Listed here are 10 crystals that contain indium with their maximum atomic spin moment, volume per atom and formation energy, all calculated at the PBE+U level using VASP.

\begin{tabular}{lrrrr}
\hline
crystal & structure & max. spin moment of an atom (μB) & volume per atom (Å³) & formation energy (eV/atom) \\
\hline
Ca2VInO6 & C2/m & 0.00 & 12.3 & -2.695 \\
V2In4O7 & P-3m1 & 0.00 & 18.5 & -1.783 \\
Li2InNiF7 & Imma & 1.83 & 12.7 & -2.763 \\
Zn3CrInO6 & R3m & 3.03 & 12.4 & -1.882 \\
MnZn4InO7 & P6\_3/mmc & 3.92 & 12.4 & -1.856 \\
Mn7InO12 & C2/m & 4.07 & 10.7 & -1.901 \\
Ca3InFeO6 & R-3c & 4.24 & 12.8 & -2.620 \\
Ba2EuInP3 & Pnma & 6.73 & 30.7 & -0.959 \\
EuInCoSn3 & Cmmm & 6.75 & 26.5 & -0.165 \\
GdMn4Al4In4 & I4/mmm & 7.00 & 17.8 & -0.124 \\
\hline
\end{tabular}

The largest volume per atom belongs to Ba2EuInP3 (30.7 Å³), the smallest volume per atom to Mn7InO12 (10.7 Å³). In most cases a crystal with a larger volume per atom also has a higher formation energy.

Not every pair fits. Li2InNiF7 has a volume per atom of 12.7 Å³ and Mn7InO12 one of 10.7 Å³, yet the formation energy of Li2InNiF7 (-2.763 eV/atom) is lower than that of Mn7InO12 (-1.901 eV/atom). Ca3InFeO6 and MnZn4InO7 are a further exception: Ca3InFeO6 has the larger volume per atom (12.8 Å³ against 12.4 Å³), yet its formation energy is lower (-2.620 eV/atom against -1.856 eV/atom). Splitting the table, the 6 crystals that contain oxygen give a mean volume per atom of 13.2 Å³, the remainder 21.9 Å³.